## Point defects in crystals that contain silicon: gap between filled and empty levels, change in volume per atom, distance to the site's neighbours and maximum atomic spin moment

6 point defects in crystals that contain silicon were calculated with r2SCAN in the unnamed plane-wave code. The table gives their gap between filled and empty levels, change in volume per atom, distance to the site's neighbours and maximum atomic spin moment.

| crystal | crystal structure | defect | gap between filled and empty levels (eV) | change in volume (%) | mean distance to neighbours (Å) | max. spin moment of an atom (μB) |
|---|---|---|---|---|---|---|
| Si2N2O | Cmc2_1 | Mn-doped, cell of 40 atoms | 0.9 | 0.860 | 1.824 | 2.459 |
| ZrSiO4 | C2 | 25% Ga | 1.3 | 4.811 | 1.837 | 0.405 |
| SiSn6O8 | F-43m | Fe-doped, cell of 60 atoms | 0.0 | 0.145 | 1.886 | 3.815 |
| ZnSiN2 | I-42d | Cu-doped, cell of 40 atoms | 0.8 | -0.161 | 2.032 | 0.546 |
| SiO2 | I-42d | Bi-doped, cell of 48 atoms | 0.8 | 2.889 | 2.096 | 0.171 |
| BaSi2 | Pnma | W-doped, cell of 24 atoms | 0.0 | -0.238 | 2.617 | 1.847 |

The change in volume per atom and the gap between filled and empty levels tend to increase together across the table. Fe-doped SiSn6O8 and Cu-doped ZnSiN2 go against this: Fe-doped SiSn6O8 has the larger change in volume per atom (0.145 % against -0.161 %), yet its gap between filled and empty levels is smaller, 0.0 eV against 0.8 eV.